**Computed density, minimum direct gap, volume per atom and effective electron mass of crystals that contain nitrogen**

The table that follows gives calculated values of density, minimum direct gap, volume per atom and effective electron mass for 7 crystals that contain nitrogen. All calculations were run in VASP with PBE.

| crystal | structure | density (g/cm³) | minimum direct gap (eV) | volume per atom (Å³) | electron mass (mₑ) |
|---|---|---|---|---|---|
| HfSi2PbN4O2 | P1 | 5.9 | 1.484 | 14.83 | 0.8 |
| YSc3In2N6 | Pmm2 | 5.9 | 1.115 | 12.60 | 0.4 |
| YSc2InN4 | Cmmm | 5.7 | 0.783 | 12.76 | 0.3 |
| TaNbAl2N4O2 | P1 | 4.2 | 2.918 | 16.56 | 3.0 |
| YScBN3 | Pm | 4.0 | 0.985 | 13.05 | 0.7 |
| Ca2ZnN2 | I4/mmm | 3.5 | 0.979 | 16.29 | 1.2 |
| Li2H2NCl | Pm | 1.7 | 2.966 | 10.58 | 0.4 |

- The largest volume per atom in the table, 16.56 Å³, belongs to TaNbAl2N4O2, whereas Li2H2NCl has the smallest, 10.58 Å³.
- A larger effective electron mass generally goes along with a larger volume per atom in this table.
- The tendency is not without exceptions. Thus Li2H2NCl has a larger effective electron mass than YSc2InN4 (0.4 mₑ against 0.3 mₑ), yet its volume per atom is smaller: 10.58 Å³ compared with 12.76 Å³.